# Transverse speed of sound and longitudinal speed of sound of crystals of three elements

The transverse speed of sound and longitudinal speed of sound shown for these 11 crystals of three elements are calculated values, obtained with r2SCAN in GPAW.

\begin{tabular}{lrrr}
\hline
crystal & structure & transverse speed of sound (km/s) & longitudinal speed of sound (km/s) \\
\hline
Cs2PtCl6 & Fm-3m & 1.35 & 2.366 \\
Hg2SeS & R3m & 1.34 & 3.064 \\
ZnCd2Te3 & I-4m2 & 1.73 & 3.406 \\
Cd3Se2S & I-4m2 & 1.73 & 3.800 \\
Zn3Te2Se & I-4m2 & 2.21 & 4.031 \\
NaCuAs & P6\_3/mmc & 2.21 & 4.114 \\
TiOsTe & half-Heusler & 2.56 & 4.996 \\
Ga5BAs6 & P3m1 & 3.08 & 5.285 \\
TiRuTe & half-Heusler & 2.71 & 5.413 \\
ZnNi3C & Pm-3m & 2.83 & 6.101 \\
NbAl6W & Cmmm & 4.15 & 6.925 \\
\hline
\end{tabular}

The highest longitudinal speed of sound in the table belongs to NbAl6W, at 6.925 km/s, and the lowest longitudinal speed of sound to Cs2PtCl6, at 2.366 km/s. Sorting the table by longitudinal speed of sound reveals a broad trend: crystals with a higher longitudinal speed of sound mostly have a higher transverse speed of sound too. The rule does not hold for every pair. Hg2SeS has a higher longitudinal speed of sound than Cs2PtCl6 (3.064 km/s against 2.366 km/s), yet a lower transverse speed of sound (1.34 km/s against 1.35 km/s).